Below are mean nearest-neighbour distance and surface energy for 8 films with (010) faces that contain sulfur. The values come from PET-OMat-S calculations run in UPET 0.3.1.

| crystal | crystal structure | film | mean nearest-neighbour distance (Å) | surface energy (J/m²) |
|---|---|---|---|---|
| Pb3TeSeS(010) | Imm2 | 9.5 Å | 2.97 | 0.166 |
| Ge4SnTe4S(010) | Cm | 8.4 Å | 2.70 | 0.199 |
| PbSnS2(010) | Amm2 | 10.3 Å | 2.61 | 0.336 |
| Mg3Se2S(010) | Cmc2_1 | 7.2 Å | 2.45 | 0.428 |
| BaTiAg2S4(010) | I222 | 3.5 Å | 2.44 | 0.204 |
| ZrHfS4(010) | P2_1/c | 6.3 Å | 2.44 | 0.284 |
| MgZn2CdS4(010) | Cm | 9.8 Å | 2.36 | 0.371 |
| ZnBeTeS(010) | Cm | 3.9 Å | 2.19 | 0.158 |

No clear link between mean nearest-neighbour distance and surface energy appears here.